## Computed electron affinity, ionisation energy and minimum direct gap for a set of films with (11-20) faces

We calculated the electron affinity, ionisation energy and minimum direct gap of 7 films with (11-20) faces with PBE+D3(BJ), using CP2K 2026.2, and collect the results in the table below. All calculations were performed on structures that had previously been relaxed with r2SCAN.

```
crystal	crystal structure	film	electron affinity (eV)	ionisation energy (eV)	minimum direct gap (eV)
AlGa4As5(11-20)	R3m	6.0 Å	4.6	4.96	0.6
Cd2Hg2Te3Se(11-20)	R3m	11.6 Å	4.3	5.09	0.8
Ga2SbAs(11-20)	P3m1	8.4 Å	3.8	4.92	1.2
Cd3Hg2Se2S3(11-20)	R3m	6.4 Å	4.2	5.51	1.3
AlGa2AsP2(11-20)	P3m1	7.9 Å	4.2	5.44	1.5
Mg2Hg2SeS3(11-20)	R3m	4.2 Å	3.7	6.12	2.4
MgSe(11-20)	wurtzite	4.2 Å	3.2	6.37	3.3
```

Among the crystals considered, AlGa4As5(11-20) has the largest electron affinity (4.6 eV), whereas MgSe(11-20) has the smallest electron affinity (3.2 eV). The minimum direct gap and the electron affinity are inversely correlated: where the minimum direct gap is larger, the electron affinity is usually smaller. Comparing AlGa2AsP2(11-20) and Ga2SbAs(11-20) shows a deviation from this behaviour, since AlGa2AsP2(11-20) combines a larger minimum direct gap (1.5 eV against 1.2 eV) with an electron affinity that is larger (4.2 eV against 3.8 eV).